## Table of maximum shift of a host atom, gap between filled and empty levels and defect formation energy for point defects in crystals that contain magnesium

Listed are 8 point defects in crystals that contain magnesium with their maximum shift of a host atom, gap between filled and empty levels and defect formation energy, as calculated in the unnamed plane-wave code with r2SCAN.

| crystal | crystal structure | defect | max. shift of a host atom (Å) | gap between filled and empty levels (eV) | defect formation energy (eV) |
|---|---|---|---|---|---|
| Mg2Zn4Te5Se | P3m1 | Te vacancy (site 4 of 5), cell of 35 atoms | 1.1 | 1.42 | 3.5 |
| MgZnSiO4 | Imma | O interstitial, cell of 29 atoms | 1.1 | 3.81 | 1.7 |
| MgZn6Te7 | R3m | Te interstitial, cell of 43 atoms | 1.1 | 1.77 | 1.9 |
| Mg2SeS | R3m | O interstitial, cell of 33 atoms | 0.7 | 2.79 | −0.6 |
| MgCdSe2 | R3m | Se vacancy (next to 3 Cd and 1 Mg), cell of 27 atoms | 0.6 | 2.10 | 3.1 |
| MgAlInO4 | R3m | Cu interstitial, cell of 29 atoms | 0.6 | 0.00 | 4.8 |
| MgZnO2 | Pmc2_1 | O vacancy (site 2 of 2), cell of 31 atoms | 0.3 | 2.66 | 5.1 |
| Ba3MgTaNbO9 | P3m1 | Ba vacancy (site 1 of 3), cell of 29 atoms | 0.2 | 0.00 | 10.0 |

Crystals that contain zinc, 4 in all, averaged 2.42 eV in gap between filled and empty levels, against 1.22 eV for the remaining ones. On the whole, a higher defect formation energy went with a smaller gap between filled and empty levels in this table. The O vacancy in MgZnO2 and the Te vacancy in Mg2Zn4Te5Se did not fit the tendency. The O vacancy in MgZnO2 had the higher defect formation energy, 5.1 eV against 3.5 eV, and still the larger gap between filled and empty levels, 2.66 eV against 1.42 eV.

Defect energies are for neutral defects, with atoms taken from or given to the pure elements.